## Results for sheets that contain sulfur: ionisation energy and electron affinity

For 10 sheets that contain sulfur, ionisation energy and electron affinity were calculated with r2SCAN using the unnamed plane-wave code. The results are given below.

| crystal | ionisation energy (eV) | electron affinity (eV) |
|---|---|---|
| Ga2In2Te2SeS | 5.77 | 4.1 |
| GePbS2 | 4.62 | 2.9 |
| Ti3SnS8 | 6.48 | 6.4 |
| Hf3SnS8 | 6.87 | 6.4 |
| ZrPtSn2Se4S4 | 6.28 | 5.4 |
| Zr2Hf2Te4SeS3 | 5.08 | 5.0 |
| Zr3SnS8 | 6.92 | 6.5 |
| Zr2Hf2Te4Se3S | 5.10 | 5.0 |
| BiSbTe2S | 5.42 | 4.3 |
| Ti2PtSe3S3 | 5.73 | 5.3 |

The data show a tendency for ionisation energy to increase with electron affinity: entries with a larger electron affinity mostly have a higher ionisation energy. Compared with Ga2In2Te2SeS, Zr2Hf2Te4SeS3 has a larger electron affinity (5.0 eV against 4.1 eV) but a lower ionisation energy (5.08 eV against 5.77 eV), contrary to the tendency.